For 16 crystals that contain gallium, the effective electron mass, minimum direct gap and mean nearest-neighbour distance were calculated with PBEsol. The calculations were performed with VASP, and the results are collected in the table. The column for the mean atomic mass contains no calculated results, since this quantity is determined by the formula.

| crystal | structure | mean atomic mass (u) | electron mass (mₑ) | minimum direct gap (eV) | mean nearest-neighbour distance (Å) |
|---|---|---|---|---|---|
| Y2AlGaAs4 | Cm | 71.8 | 0.09 | 0.60 | 2.54 |
| Ga6SbAsP4 | Cm | 61.6 | 0.09 | 0.74 | 2.38 |
| Ga2CuPS2 | I-4m2 | 49.7 | 0.12 | 0.44 | 2.30 |
| Ga4InP5 | R3m | 54.9 | 0.13 | 1.10 | 2.37 |
| Al3GaSbAs3 | Ima2 | 62.1 | 0.14 | 0.46 | 2.48 |
| Al3GaSe6 | Cm | 62.4 | 0.17 | 1.23 | 2.44 |
| Al2Ga3InN6 | R3 | 38.5 | 0.20 | 1.98 | 1.93 |
| AlGaCO | P6_3mc | 31.2 | 0.25 | 0.71 | 1.93 |
| YGa5N6 | P-3m1 | 43.5 | 0.25 | 0.80 | 2.16 |
| ScAl4Ga3N8 | Cm | 29.6 | 0.26 | 3.07 | 1.91 |
| AlGa3O6 | R3 | 33.2 | 0.27 | 3.48 | 1.91 |
| ScAlGaN3 | Cm | 30.6 | 0.27 | 2.92 | 1.93 |
| Sc3Al3Ga2N8 | Pm | 29.2 | 0.30 | 2.81 | 1.93 |
| GaIn2B3N6 | Cm | 34.7 | 0.33 | 1.44 | 1.72 |
| Al4GaN5 | R-3m | 24.8 | 0.42 | 4.06 | 2.03 |
| Sc6AlGaN8 | P3m1 | 29.9 | 0.52 | 1.12 | 2.01 |

Of the crystals listed, Y2AlGaAs4 has the largest mean nearest-neighbour distance (2.54 Å) and GaIn2B3N6 the smallest mean nearest-neighbour distance (1.72 Å). The mean atomic masses and mean nearest-neighbour distances in the table are broadly correlated: crystals with a higher mean atomic mass mostly show a larger mean nearest-neighbour distance. An exception to this trend is GaIn2B3N6: its mean atomic mass is higher than that of Al4GaN5 (34.7 u vs 24.8 u), yet its mean nearest-neighbour distance is smaller (1.72 Å vs 2.03 Å).